Computed bulk modulus, Debye temperature, mean nearest-neighbour distance and Young's modulus of elemental crystals

Here we have 7 elemental crystals. Their bulk modulus, Debye temperature, mean nearest-neighbour distance and Young's modulus were computed with optB88-vdW, using VASP.

```
crystal        bulk modulus (GPa)  elastic Debye temperature (K)  mean nearest-neighbour distance (Å)  Young's modulus (GPa)
Rh (fcc)                      260                            480                                 2.71                    381
Mo (bcc)                      260                            446                                 2.74                    296
Ta (bcc)                      201                            253                                 2.87                    176
Ti (fcc)                      112                            361                                 2.89                     97
Si (diamond)                   89                            635                                 2.37                    154
Ge (P6_3/mmc)                  57                            319                                 2.51                     95
Te (P3_121)                    27                            169                                 2.92                     42
```

As a rule, crystals with a higher Debye temperature here have a smaller mean nearest-neighbour distance, though not every pair follows it. The tendency does not hold for Mo and Ge. The Debye temperature is 446 K for Mo and 319 K for Ge, while the mean nearest-neighbour distance is 2.74 Å and 2.51 Å respectively, so the mean nearest-neighbour distance of Mo is larger. The highest Debye temperature in the table belongs to Si (635 K), the lowest to Te (169 K).